We begin with a table of 11 crystals of space group P3m1 and their density and band gap. The values come from calculations with LDA, carried out in GPAW. Unlike the other columns, the mean atomic mass does not come from the calculations but from the formula of each crystal.

```
crystal    mean atomic mass (u)  density (g/cm³)  band gap (eV)
CdHgTeSe                 129.89              7.1            0.0
MnFePt                   101.95             14.5            0.0
Ta2GeSnC2                 96.21              9.8            0.0
CaMn2BiSb                 96.14              6.8            0.0
W2MoS6                    72.89              7.1            0.8
Ge6SnC                    70.81              5.6            0.0
In3BN4                    51.41              6.7            0.3
Ga2InN3                   49.38              6.5            0.6
GaB2As2P                  45.36              4.9            0.4
AlGa3P4                   45.01              3.7            1.3
SiGe2C3                   34.90              5.1            0.5
```

- There is a tendency in the table for the mean atomic mass to be lower where the band gap is larger.
- W2MoS6 and GaB2As2P are one example that goes against this tendency. W2MoS6 has the larger band gap (0.8 eV against 0.4 eV), but its mean atomic mass is higher: 72.89 u against 45.36 u.
- If we take the 3 crystals that contain gallium, their mean band gap is 0.8 eV. For the remaining crystals it is 0.2 eV.

As a rule, LDA slightly underestimates volumes, and as a result it slightly overestimates densities.